Computed band gap and effective electron mass of crystals of three elements

For 15 crystals of three elements, the band gap and effective electron mass given below were calculated with LDA using GPAW. All structures were taken after a relaxation with r2SCAN. The mean atomic mass needs no calculation beyond the formula itself.

| crystal | structure | band gap (eV) | mean atomic mass (u) | electron mass (mₑ) |
|---|---|---|---|---|
| ZnCd3Se4 | Pc | 0.409 | 89.81 | 0.045 |
| Cd3HgS4 | Cm | 0.429 | 83.26 | 0.058 |
| CdZnS2 | P-4m2 | 1.163 | 60.48 | 0.125 |
| Pb4Se3S | P-6m2 | 1.001 | 137.22 | 0.237 |
| ZnGe2O5 | P-1 | 1.992 | 36.33 | 0.250 |
| Ga4CO4 | Cmc2_1 | 2.764 | 39.43 | 0.267 |
| BaGe2O5 | P-1 | 2.108 | 45.32 | 0.313 |
| VCoSi | half-Heusler | 0.515 | 45.99 | 0.330 |
| LiBiI4 | Imma | 1.524 | 120.59 | 0.355 |
| CsCdF3 | cubic perovskite | 3.001 | 60.46 | 0.391 |
| TaTl3O4 | I-43m | 2.405 | 107.26 | 0.455 |
| Na3InF6 | Fm-3m | 4.659 | 29.78 | 0.555 |
| Si3GeO8 | P3m1 | 4.710 | 23.74 | 0.590 |
| Li7TaAs4 | C2/c | 1.574 | 44.10 | 0.728 |
| LaTaO4 | Cmmm | 2.269 | 63.98 | 0.803 |

Comparing any two crystals, the one with the larger effective electron mass usually has the larger band gap too. For Li7TaAs4 and Ga4CO4, the effective electron mass is 0.728 mₑ and 0.267 mₑ, and the band gap is 1.574 eV and 2.764 eV. Here the crystal with the larger effective electron mass has the smaller band gap, against the tendency. Of all entries, LaTaO4 has the largest effective electron mass (0.803 mₑ) and ZnCd3Se4 has the smallest (0.045 mₑ).